**Minimum direct gaps of crystals of three elements**

The table covers 7 crystals of three elements. Its columns give the minimum direct gaps, as calculated with HSE06@PBE in GPAW. The geometries come from an earlier relaxation with PBEsol. Unlike the other values, the mean atomic mass follows directly from the formula.

| crystal | minimum direct gap (eV) | mean atomic mass (u) |
|---|---|---|
| KMgH3 (cubic perovskite) | 5.9 | 13 |
| Si2N2O (Cmc2_1) | 6.5 | 20 |
| SiGe3O8 (R-3) | 3.4 | 31 |
| RbAlO2 (Fd-3m) | 5.1 | 36 |
| Mg2SeS (R3m) | 3.7 | 40 |
| GeSnO4 (Cmmm) | 2.8 | 43 |
| Ga2HgS4 (I-4) | 2.7 | 67 |

Most crystals with a larger minimum direct gap show a lower mean atomic mass. Si2N2O goes against this tendency when set beside KMgH3. Its minimum direct gap is larger (6.5 eV against 5.9 eV). Its mean atomic mass is higher (20 u against 13 u). The minimum direct gap ranges from 2.7 eV for Ga2HgS4 to 6.5 eV for Si2N2O.